**Crystals of space group C222_1 that contain antimony, calculated density, lattice parameter a and formation energy**

The table lists density, lattice parameter a and formation energy for 8 crystals of space group C222_1 that contain antimony, calculated with PET-OMat-S in UPET 0.3.1. The column of mean atomic mass follows directly from each formula.

| crystal | density (g/cm³) | mean atomic mass (u) | a (Å) | formation energy (eV/atom) |
|---|---|---|---|---|
| K4ZnSb2 | 2.733 | 66.5 | 6.237 | -0.429 |
| Al3SbAsP | 3.468 | 51.4 | 5.813 | -0.377 |
| AlGa2In2Sb5 | 5.120 | 100.5 | 6.386 | -0.117 |
| Ga3SbAs2 | 5.162 | 80.1 | 5.915 | -0.251 |
| AlIn2B2Sb5 | 5.415 | 88.7 | 5.986 | 0.253 |
| ScGaSb2 | 6.234 | 89.5 | 4.222 | -0.432 |
| YGaSb2 | 6.453 | 100.5 | 4.322 | -0.594 |
| LaGaSb2 | 6.659 | 113.0 | 4.430 | -0.695 |

The density is highest for LaGaSb2, at 6.659 g/cm³, and lowest for K4ZnSb2, at 2.733 g/cm³. A higher mean atomic mass tends to go with a higher density. AlGa2In2Sb5 and AlIn2B2Sb5 break the pattern. The mean atomic mass of AlGa2In2Sb5 is higher (100.5 u against 88.7 u), but its density is lower (5.120 g/cm³ against 5.415 g/cm³). Although its atoms are heavier, AlGa2In2Sb5 is less dense than AlIn2B2Sb5. They take up more room, 32.591 Å³ per atom compared with 27.199 Å³, and since density is mean atomic mass over volume per atom, this decides it. The 5 crystals that contain gallium have a mean density of 5.926 g/cm³. The others average 3.872 g/cm³.